**Table of density of states near the Fermi level, lattice parameter a and density for crystals of space group Pm-3m**

I ran r2SCAN-L calculations in VASP 6.6.1 for 6 crystals of space group Pm-3m, and the table gives their density of states near the Fermi level, lattice parameter a and density. Mean atomic masses are taken from the formulas and are not calculated results.

```
crystal  mean atomic mass (u)  DOS within 0.2 eV of the Fermi level (states/eV per atom)   a (Å)  density (g/cm³)
Sc3AlO                     36                                                      0.685  4.3654              3.5
ZrV3C4                     37                                                      0.581  4.3211              6.0
NbV3C4                     37                                                      0.575  4.2609              6.3
Sc3GaO                     44                                                      0.626  4.3377              4.5
TaV3C4                     48                                                      0.572  4.2621              8.2
Sc3InO                     53                                                      0.696  4.4369              5.1
```

Where the lattice parameter a is larger, the density of states near the Fermi level is mostly higher too. Against this trend, TaV3C4 has a density of states near the Fermi level of 0.572 states/eV per atom, which is lower than the 0.575 states/eV per atom of NbV3C4, although its lattice parameter a of 4.2621 Å is larger than the 4.2609 Å of NbV3C4.